Calculated density and volume per atom for crystals that contain titanium

For 15 crystals that contain titanium the calculated density and volume per atom are given below. The calculations used PET-MAD-S 1.6 and were run in UPET.

| crystal | density (g/cm³) | volume per atom (Å³) |
|---|---|---|
| TiSi3C4 (P3m1) | 3.389 | 11.04 |
| Li2TiMoO6 (P4/mmm) | 3.748 | 11.24 |
| Ti4Si7Ge (C2) | 4.525 | 14.09 |
| TiNF (half-Heusler) | 4.580 | 9.77 |
| Zr3Ti5Si8 (Pm) | 4.804 | 15.94 |
| BaSrTi2O6 (R3m) | 5.535 | 12.50 |
| Ti2SiGe3 (P2/c) | 6.160 | 15.35 |
| HfTiNb2O8 (Pm) | 6.411 | 11.66 |
| ZrTiN2 (P-6m2) | 6.431 | 10.79 |
| Ti3IrSi4 (Pm) | 6.474 | 14.37 |
| HfTiO4 (Pmmm) | 6.967 | 11.53 |
| HfTi3N4 (P-6m2) | 7.842 | 10.01 |
| HfTiSiGe (Pmmm) | 8.164 | 16.63 |
| ZrHf2TiN2 (Amm2) | 9.835 | 14.75 |
| TiCu4Ir (F-43m) | 10.978 | 12.46 |

The highest density in the table belongs to TiCu4Ir (10.978 g/cm³), the lowest to TiSi3C4 (3.389 g/cm³). There is no clear link between density and volume per atom in this set. The density follows from two numbers, the mean atomic mass and the volume per atom. Dividing the first, in u, by the second, in Å³, and multiplying by 1.6605 gives g/cm³. Averaged over the 5 crystals that contain hafnium, the density is 7.844 g/cm³. For the rest it is 5.662 g/cm³. Although Ti4Si7Ge and TiNF share nearly the same density (4.525 g/cm³, 4.580 g/cm³), they differ clearly in volume per atom (14.09 Å³, 9.77 Å³).

The calculations do not establish that each of these crystals can be made. Some of them are, for now, only on paper.